## Band gaps calculated for crystals that contain tellurium

For 7 crystals that contain tellurium, the band gaps were obtained from WC calculations carried out in GPAW 26.7.0, and the results are compiled below. The crystal structures had been relaxed beforehand with PBEsol. The mean atomic mass column is determined by the formula of each crystal, not by the calculations.

| crystal | mean atomic mass (u) | band gap (eV) |
|---|---|---|
| MoTeO4 (Cmmm) | 47.92 | 0.00 |
| Hg2Pb2Te3Se (Pm) | 159.67 | 0.17 |
| NaSbTeSe (R3m) | 87.83 | 0.81 |
| MgZn2Te3 (P3m1) | 89.64 | 1.28 |
| NaLi2Te3 (P-62m) | 69.94 | 0.00 |
| RhTe2 (Pnnm) | 119.37 | 0.00 |
| Mg4TeSe3 (P3m1) | 57.72 | 1.59 |

The band gap and the mean atomic mass of the listed crystals do not appear to be correlated in any clear way.